The values in the following table, the volume per atom and formation energy of 10 crystals that contain titanium, were obtained from PBE calculations in Quantum ESPRESSO.

| crystal | volume per atom (Å³) | formation energy (eV/atom) |
|---|---|---|
| TiNb3Ru4 (Cmmm) | 15.56 | −0.3506 |
| TiGeSe4 (Cmmm) | 23.73 | −0.4512 |
| TiPdSi2 (Pmc2_1) | 14.93 | −0.4836 |
| Ti4Al7Rh (Pmmm) | 15.69 | −0.4880 |
| ZrTiSi4 (P2_1/m) | 15.59 | −0.6022 |
| Hf3Ti5N8 (Pmmm) | 10.53 | −1.7096 |
| Sr3TiMoO7 (I4mm) | 13.43 | −2.7841 |
| Ba3Ti2TaO9 (P4/mmm) | 13.49 | −3.0478 |
| SrCaZrTiO6 (P4/n) | 12.79 | −3.1942 |
| ZrHfTi2O8 (C222) | 13.06 | −3.2421 |

The volume per atom ranges from 10.53 Å³ for Hf3Ti5N8 up to 23.73 Å³ for TiGeSe4. The formation energy and the volume per atom largely go together: a higher formation energy usually comes with a larger volume per atom. TiNb3Ru4 and Ti4Al7Rh provide a counterexample. The formation energy of TiNb3Ru4 is higher (−0.3506 eV/atom against −0.4880 eV/atom), but the volume per atom of TiNb3Ru4 is smaller (15.56 Å³ against 15.69 Å³).